The table below lists the density and band gap of 11 crystals that contain zinc, all calculated with r2SCAN in VASP.

```
crystal      structure  density (g/cm³)  band gap (eV)
ZnCo2Si         P4/mmm              8.1           0.00
Zn2AuGe          F-43m              9.9           0.00
K6ZnCdH10        I-42m              2.2           4.06
ZnHgSe2            R3m              6.8           0.22
Zn2BeSeS2         Imm2              4.2           3.19
Zn3Sb2           Pn-3m              5.9           0.00
MgZnO2          Pmc2_1              4.3           2.65
La2Zn6GeSn2       Amm2              7.0           0.00
Zn2SiH2O5         Imm2              3.5           3.81
Zn2TeS             R3m              5.0           0.78
Mg3Zn3Se4O2        R32              4.4           0.00
```

On the whole, the band gap decreases as the density increases. Check ZnHgSe2 and Mg3Zn3Se4O2 for yourself. ZnHgSe2 has the higher density (6.8 g/cm³, against 4.4 g/cm³ for Mg3Zn3Se4O2), yet its band gap (0.22 eV) is larger than that of Mg3Zn3Se4O2 (0.00 eV).